Calculated values of density and volume per atom for crystals that contain oxygen

For 12 crystals that contain oxygen, the table gives the density and volume per atom as we calculate them with SevenNet-0, using SevenNet. The column of mean atomic masses needs no calculation, since the formula fixes it.

| crystal | structure | density (g/cm³) | volume per atom (Å³) | mean atomic mass (u) |
|---|---|---|---|---|
| MoTeO6 | P4mm | 4.7 | 14.2 | 40 |
| Li2Pt4BiAsO8 | P4mm | 9.5 | 13.2 | 75 |
| ZnCu2SiO4 | P-3m1 | 5.4 | 10.9 | 36 |
| SiGe3O8 | C2/m | 5.6 | 9.3 | 31 |
| RbKLa2Sn4O12 | I4/mmm | 6.4 | 13.9 | 53 |
| Nd2NiSnO6 | P4/mmm | 7.3 | 12.8 | 56 |
| KLaNb2O6 | P4/mmm | 5.6 | 13.7 | 46 |
| Li3ZnCo2O6 | C2/m | 4.8 | 8.7 | 25 |
| LaMgInO4 | I4mm | 6.2 | 13.0 | 49 |
| V2O5 | I4/mmm | 2.7 | 16.0 | 26 |
| Y2Si3P4O3 | P-42_1m | 3.3 | 18.4 | 36 |
| Mg2ZnO3 | C2/m | 4.6 | 9.8 | 27 |

Sorting the rows by density shows that the mean atomic mass mostly grows along with it, so a higher density tends to mean a higher mean atomic mass. SiGe3O8 and MoTeO6 go against this tendency: SiGe3O8 has the higher density (5.6 g/cm³ against 4.7 g/cm³), yet its mean atomic mass is lower, 31 u against 40 u. The larger volume per atom of MoTeO6, 14.2 Å³ compared with 9.3 Å³, explains why it is less dense than SiGe3O8 even though its atoms are heavier. A second exception involves Li3ZnCo2O6 and Y2Si3P4O3: Li3ZnCo2O6 has the higher density (4.8 g/cm³ against 3.3 g/cm³), yet its mean atomic mass is lower than that of Y2Si3P4O3 (25 u against 36 u). For Y2Si3P4O3 the mean atomic mass is higher than for Li3ZnCo2O6, yet the density is lower. This follows from the volume per atom, 18.4 Å³ against 8.7 Å³. The density is highest for Li2Pt4BiAsO8, at 9.5 g/cm³, and lowest for V2O5, at 2.7 g/cm³. The results say nothing about whether all of these crystals can be made. Some of them exist only on paper.